The maximum shift of a host atom, maximum gap near the Fermi level and outward shift of the neighbours of point defects in crystals that contain tungsten

This table gathers maximum shift of a host atom, maximum gap near the Fermi level and outward shift of the neighbours for 11 point defects in crystals that contain tungsten. All of them came from GFN1-xTB calculations run in tblite 0.8.0.

```
crystal	crystal structure	defect	max. shift of a host atom (Å)	max. gap near the Fermi level (eV)	mean outward shift of neighbours (Å)
WMoSe4	Pmma	Mo-on-W antisite, cell of 24 atoms	0.04	1.170	0.036
W4Se3S5	Cm	S-on-Se antisite (site 3 of 3), cell of 24 atoms	0.02	1.653	-0.016
WSeS	Pm	S vacancy (site 4 of 4), cell of 23 atoms	0.08	0.293	-0.058
WSe2	–	Se-on-W antisite, sheet, cell of 36 atoms	0.13	0.689	0.062
W3TeS5	–	W vacancy (next to 5 S and 1 Te), sheet, cell of 26 atoms	0.56	0.875	-0.092
W2SeS3	Pmn2_1	S-on-Se antisite, cell of 24 atoms	0.02	1.638	-0.016
WS2	–	S vacancy, sheet, cell of 35 atoms	0.16	1.432	-0.064
WMoSe3S	P3m1	Mo-on-W antisite, cell of 24 atoms	0.03	0.925	0.029
W4SeS7	Pm	Se-on-S antisite (site 5 of 7), cell of 24 atoms	0.02	1.682	0.014
W5Se4S6	Cm	S vacancy (site 5 of 6), cell of 29 atoms	0.14	0.823	-0.069
WMoSe2S2	P-6m2	Se vacancy, cell of 23 atoms	0.20	0.455	-0.125
```

The maximum shift of a host atom and the maximum gap near the Fermi level tended to move in opposite directions in this table. The tendency did not hold for the W vacancy in W3TeS5 and the S vacancy in WSeS. Although the W vacancy in W3TeS5 had the larger maximum shift of a host atom, 0.56 Å against 0.08 Å, its maximum gap near the Fermi level was larger (0.875 eV against 0.293 eV). The S vacancy in WS2 and the Se-on-W antisite in WSe2 likewise went against the trend. With 0.16 Å, the S vacancy in WS2 had a larger maximum shift of a host atom than the Se-on-W antisite in WSe2 with 0.13 Å, while the maximum gap near the Fermi level of the S vacancy in WS2, 1.432 eV, was larger than that of the Se-on-W antisite in WSe2, 0.689 eV. The largest maximum gap near the Fermi level belonged to the Se-on-S antisite in W4SeS7 (1.682 eV), the smallest to the S vacancy in WSeS (0.293 eV).